### Calculated gap between filled and empty levels, defect formation energy and outward shift of the neighbours for point defects in crystals that contain aluminium

The table holds calculated gap between filled and empty levels, defect formation energy and outward shift of the neighbours. It covers 14 point defects in crystals that contain aluminium. The calculations used PBEsol in VASP 6.6.1.

```
crystal      crystal structure                                                     defect  gap between filled and empty levels (eV)  defect formation energy (eV)  mean outward shift of neighbours (Å)
AlGaIn2AsP3               Amm2                         P-on-As antisite, cell of 32 atoms                                     0.764                         −0.21                                  −0.1
Al2TeSe                      –                        Te vacancy, sheet, cell of 35 atoms                                     1.123                          1.87                                  −0.4
Al2GaIn2N5                 R3m          In-on-Al antisite (site 1 of 2), cell of 30 atoms                                     0.623                          2.69                                   0.2
AlHO2                   Pmn2_1                                H vacancy, cell of 31 atoms                                     0.422                          2.85                                   0.0
Al3GaSbAs3                 R3m                               Ga vacancy, cell of 31 atoms                                     0.000                          2.95                                  −0.3
AlGa2In2P5                  Cm  P vacancy (next to 1 Al, 2 Ga and 1 In), cell of 29 atoms                                     0.000                          3.22                                  −0.2
AlBN2                     P3m1                  N vacancy (next to 1 B), cell of 35 atoms                                     0.489                          4.63                                   0.2
GaAlP2                      Cm                 Ga vacancy (site 2 of 2), cell of 31 atoms                                     0.000                          4.65                                  −0.2
Al2SnPbO6                   R3                               Sn vacancy, cell of 39 atoms                                     0.116                          4.93                                   0.2
Al5GaN6                   P31m                  N vacancy (site 3 of 3), cell of 35 atoms                                     0.109                          5.47                                   0.0
AlGa5N6                     Cm                 Ga vacancy (site 2 of 5), cell of 35 atoms                                     0.075                          7.57                                   0.2
Sc5Al3N8                  Cmm2                 Sc vacancy (site 3 of 4), cell of 31 atoms                                     0.000                          9.24                                   0.1
AlGaO3                     R-3                               Al vacancy, cell of 39 atoms                                     0.000                         12.21                                   0.2
Ba2TaAlO6                Fm-3m                               Ta vacancy, cell of 39 atoms                                     0.000                         16.99                                   0.2
```

The defect formation energy is almost equal for the N vacancy in AlBN2 (4.63 eV) and the Ga vacancy in GaAlP2 (4.65 eV). The gap between filled and empty levels is not: 0.489 eV against 0.000 eV. As a rule, the gap between filled and empty levels is smaller where the defect formation energy is higher. The rule is not strict. An exception: the N vacancy in Al5GaN6 has a higher defect formation energy than the Ga vacancy in Al3GaSbAs3 (5.47 eV against 2.95 eV). Its gap between filled and empty levels is larger all the same (0.109 eV against 0.000 eV).